For 8 crystals that contain zirconium, densities of states near the Fermi level were calculated with TPSS using Quantum ESPRESSO 7.5. The results are given below. The geometries are those obtained from an earlier relaxation with r2SCAN. The mean atomic mass follows from the chemical formula and is therefore not an output of the calculations.

| crystal | structure | mean atomic mass (u) | DOS within 0.2 eV of the Fermi level (states/eV per atom) |
|---|---|---|---|
| Zr2Si | P-62m | 70.18 | 0.728 |
| BaZrAl8 | C2/m | 44.44 | 0.375 |
| Zr2Hf2CN3 | P3m1 | 74.18 | 0.258 |
| ZrC | rock salt | 51.62 | 0.151 |
| ZrTi2MoC4 | C2/m | 41.37 | 0.339 |
| ZrHf | WC type | 134.86 | 0.916 |
| Zr2Ir | I4/mcm | 124.89 | 1.067 |
| ZrB2 | P6/mmm | 37.61 | 0.098 |

The data show a tendency for a higher density of states near the Fermi level to go with a higher mean atomic mass. The tendency does not hold for BaZrAl8 compared with Zr2Hf2CN3. Although the density of states near the Fermi level of BaZrAl8 is higher (0.375 states/eV per atom against 0.258 states/eV per atom), its mean atomic mass, 44.44 u, is lower than the 74.18 u of Zr2Hf2CN3. ZrTi2MoC4 and ZrC also run counter to the tendency. Of the two, ZrTi2MoC4 has the higher density of states near the Fermi level (0.339 states/eV per atom versus 0.151 states/eV per atom), while its mean atomic mass is lower (41.37 u versus 51.62 u). The largest value of density of states near the Fermi level is found for Zr2Ir, the smallest for ZrB2. The two values are 1.067 states/eV per atom and 0.098 states/eV per atom.